**Calculated mean nearest-neighbour distance and formation energy for crystals that contain magnesium**

We now look at 18 crystals that contain magnesium. Their mean nearest-neighbour distance and formation energy, as given below, come from PBE calculations carried out in VASP.

\begin{tabular}{lrrr}
\hline
crystal & structure & mean nearest-neighbour distance (Å) & formation energy (eV/atom) \\
\hline
LiMg6AlO8 & P4/mmm & 2.0236 & -2.6812 \\
BaMgC2O6 & R-3m & 1.5415 & -2.1928 \\
Mg2ZnCdO4 & I4/mmm & 2.1683 & -1.8473 \\
MgZn3O4 & P-43m & 1.9920 & -1.7387 \\
MgCu2O4 & R3m & 1.9525 & -1.0409 \\
MgCo7O8 & P3m1 & 1.9668 & -0.9115 \\
Mg8As4Br3Cl & R-3m & 2.7510 & -0.9016 \\
Mg3Zn2CdTe6 & Pm & 2.7489 & -0.6535 \\
MgSnPb4Se5S & Pm & 2.9002 & -0.6307 \\
MgSnTeSe & P3m1 & 2.7506 & -0.5885 \\
Mg3Zn5Te8 & Pm & 2.6964 & -0.5663 \\
CaMgHfGe2 & Cmmm & 2.7456 & -0.4857 \\
LiMg2Pd & Heusler & 2.8090 & -0.4703 \\
MgSnPb4Te6 & P-3m1 & 3.1972 & -0.4481 \\
MgHg3Se2S2 & P3m1 & 2.6011 & -0.4148 \\
PrMg2Cd & Heusler & 3.1747 & -0.1607 \\
SrMg2 & I4/mmm & 3.3121 & -0.0188 \\
Mg3In3SiGe & Pm & 2.8025 & 0.0328 \\
\hline
\end{tabular}

There is a general tendency for the formation energy to be higher in crystals whose mean nearest-neighbour distance is larger. Not every pair follows this. Although MgSnPb4Se5S has a larger mean nearest-neighbour distance than MgHg3Se2S2 (2.9002 Å against 2.6011 Å), its formation energy is lower (-0.6307 eV/atom against -0.4148 eV/atom). The formation energy ranges from -2.6812 eV/atom for LiMg6AlO8 up to 0.0328 eV/atom for Mg3In3SiGe.